Here we turn to 9 films with (001) faces, whose mean nearest-neighbour distance, minimum direct gap, electron affinity and ionisation energy were calculated with PBEsol. All calculations were made in VASP, and the table below sets out the results.

```
crystal,crystal structure,film,mean nearest-neighbour distance (Å),minimum direct gap (eV),electron affinity (eV),ionisation energy (eV)
NaReO4(001),I4_1/a,5.8 Å,1.8621,3.7,4.3,7.982
ZnWO4(001),P2/c,7.4 Å,1.8568,2.1,5.6,7.599
GeO2(001),Pbcn,9.6 Å,1.7967,2.4,5.3,7.577
Na2SO4(001),Fddd,12.3 Å,1.7286,4.9,2.1,7.017
MgTiO3(001),C2/m,6.4 Å,1.9049,3.1,3.7,6.819
Zr3S2O4(001),–,"8 Å, S at the surface",2.1391,1.6,5.2,6.678
Sr3Cd2O5(001),–,"13 Å, Cd at the surface",2.4087,0.9,5.2,5.821
MgO(001),–,"10 Å, Mg at the surface",2.0985,3.7,1.6,5.269
Pb4TeSe2S(001),C2/m,21.3 Å,2.9006,0.6,4.6,5.119
```

- The mean nearest-neighbour distance spans a range from 1.7286 Å for Na2SO4(001) up to 2.9006 Å for Pb4TeSe2S(001).
- On the whole, the mean nearest-neighbour distance is smaller where the ionisation energy is higher. This is a tendency, not a strict law.
- One departure from the rule is found in NaReO4(001), whose ionisation energy of 7.982 eV is higher than the 7.017 eV of Na2SO4(001), while its mean nearest-neighbour distance of 1.8621 Å is larger than the 1.7286 Å of Na2SO4(001).